Computed distance to the site's neighbours and change in volume per atom for gallium-doped crystals

Here we look at 8 gallium-doped crystals. For each one, the distance to the site's neighbours and change in volume per atom were computed with MACE-MPA-0+D3(BJ), using MACE 0.3.16, and the results are collected in the table.

| crystal | crystal structure | defect | mean distance to neighbours (Å) | change in volume (%) |
|---|---|---|---|---|
| Ba2ZrSnO6 | P4/mmm | Ga-doped, cell of 40 atoms | 2.0653 | -0.86 |
| SnSbPS6 | R3 | Ga-doped, cell of 36 atoms | 2.5205 | -1.85 |
| HgO | Pnma | Ga-doped, cell of 32 atoms | 1.8727 | -1.79 |
| ZnN2O6 | Pa-3 | Ga-doped, cell of 36 atoms | 2.0491 | 0.01 |
| ZnCu2O4 | I4_1/amd | Ga-doped, cell of 28 atoms | 1.8902 | -0.42 |
| Al7Sb3As4 | R3m | Ga-doped, cell of 42 atoms | 2.5037 | 0.11 |
| Ti3Si3N8 | P-6 | Ga-doped, cell of 42 atoms | 1.9137 | 1.35 |
| Zn3CdS4 | P3m1 | Ga-doped, cell of 32 atoms | 2.2984 | -1.86 |

Of all the crystals listed, Ga-doped Ti3Si3N8 has the largest change in volume per atom and Ga-doped Zn3CdS4 the smallest change in volume per atom, with 1.35 % and -1.86 %. For change in volume per atom and distance to the site's neighbours, this table shows no clear relation.